**Densities of states near the Fermi level for a set of crystals that contain gold**

Using GPAW 26.7.0 with LDA, densities of states near the Fermi level were computed for 9 crystals that contain gold, and these values make up the table below. Before these calculations, all structures were relaxed with a different method, r2SCAN. Only the mean atomic mass was obtained without calculation, simply from the formula.

| crystal | structure | mean atomic mass (u) | DOS within 0.2 eV of the Fermi level (states/eV per atom) |
|---|---|---|---|
| Li2AuSb | F-43m | 83 | 0.09 |
| CdAu2GeTe4 | I-42m | 136 | 0.15 |
| InCu3AuBi | P-6m2 | 119 | 0.30 |
| Al2GaAuSb4 | Cm | 101 | 0.40 |
| InAuSn2 | P4/mmm | 137 | 0.40 |
| InCuAu2Sn4 | P2/m | 131 | 0.42 |
| InAu2PdSn4 | P2/m | 136 | 0.43 |
| AuSn2Pb2 | Ccc2 | 170 | 0.52 |
| InCoAuBi | Pmn2_1 | 145 | 0.63 |

Density of states near the Fermi level and mean atomic mass tend to move together here, a higher density of states near the Fermi level mostly coming with a higher mean atomic mass. Compare Al2GaAuSb4 with CdAu2GeTe4. With 0.40 states/eV per atom against 0.15 states/eV per atom, Al2GaAuSb4 has the higher density of states near the Fermi level, and still its mean atomic mass is lower: 101 u against 136 u.